# Computed volume per atom and band gap for crystals of space group C2

Using VASP 6.6.1 with HSE06, the volume per atom and band gap were computed for 14 crystals of space group C2. The table below summarises the results. The mean atomic mass did not come from the calculations. It was obtained directly from the formula of each crystal.

```
crystal        mean atomic mass (u)  volume per atom (Å³)  band gap (eV)
Hf3Si3N8                       52.3                11.519           2.94
Si3Sn3N8                       39.5                11.981           2.78
Al3GaRu2                       58.8                13.678           0.61
LaYSi2O7                       36.0                13.721           6.49
Mg3ZnC4N8                      18.6                13.906           5.15
Li2Ga2TeO3                     41.1                17.258           2.95
ZnCdCu4Sn2S8                   57.9                20.860           1.37
Zr2HfTiS6O2                    52.8                22.157           1.60
Li2Ga2TeS3                     47.1                22.170           3.53
BeCu2GeTe2Se2                  77.7                23.004           0.91
Al8Ga2Sb5AsP4                  58.1                24.778           1.41
Li2Ga2TeSe3                    64.7                24.892           2.94
Cd2Si2SbAs3                    78.4                25.389           1.17
Mg2Ge2Sb3As                    79.3                29.484           1.00
```

On the whole, where the mean atomic mass was higher, the band gap was smaller. This tendency did not hold for Li2Ga2TeSe3 and ZnCdCu4Sn2S8. Although Li2Ga2TeSe3 had the higher mean atomic mass (64.7 u against 57.9 u), its band gap of 2.94 eV was larger than the 1.37 eV of ZnCdCu4Sn2S8. In the comparison of Cd2Si2SbAs3 with Al3GaRu2, the tendency did not hold either. Cd2Si2SbAs3 reached the higher mean atomic mass of the two (78.4 u versus 58.8 u), yet its band gap (1.17 eV) was larger than that of Al3GaRu2 (0.61 eV). No crystal in the table exceeded LaYSi2O7 in band gap (6.49 eV), and none fell below Al3GaRu2 (0.61 eV).